Calculated band gaps of crystals of two elements

I used GPAW with PBE0@PBE to calculate the band gaps for 13 crystals of two elements. The table gives the values I obtained. The atomic positions and cell shapes come from a relaxation that I had done before with rev-vdW-DF2. The mean atomic mass follows from the formula of each crystal and was not obtained from the calculations.

```
crystal           band gap (eV)  mean atomic mass (u)
SnS (Cmcm)                1.204                    75
PbSe (Cmcm)               1.713                   143
WTe2 (R3m)                1.903                   146
MoS2 (P6_3/mmc)           2.057                    53
InI (Cmcm)                2.280                   121
PbO (P4/nmm)              2.704                   112
GeI2 (R-3m)               3.259                   109
PbI2 (CdI2 type)          3.542                   154
PbI2 (Cmce)               3.586                   154
PbBr2 (Cmce)              4.046                   122
BiBr3 (P2_1/c)            4.123                   112
PbCl2 (Cmce)              4.558                    93
GeF2 (rutile)             4.848                    37
```

For these crystals, knowing the mean atomic mass does not tell me much about the band gap. Although the mean atomic mass of InI (121 u) hardly differs from that of PbBr2 (122 u), the band gap is 2.280 eV in one case and 4.046 eV in the other. Of all the crystals in the table, GeF2 has the largest band gap (4.848 eV) and SnS the smallest (1.204 eV). For PbCl2 4.558 eV, PbBr2 4.046 eV, PbI2 (Cmce) 3.586 eV, where only one element changes down a group, I found that the band gap goes down with each step.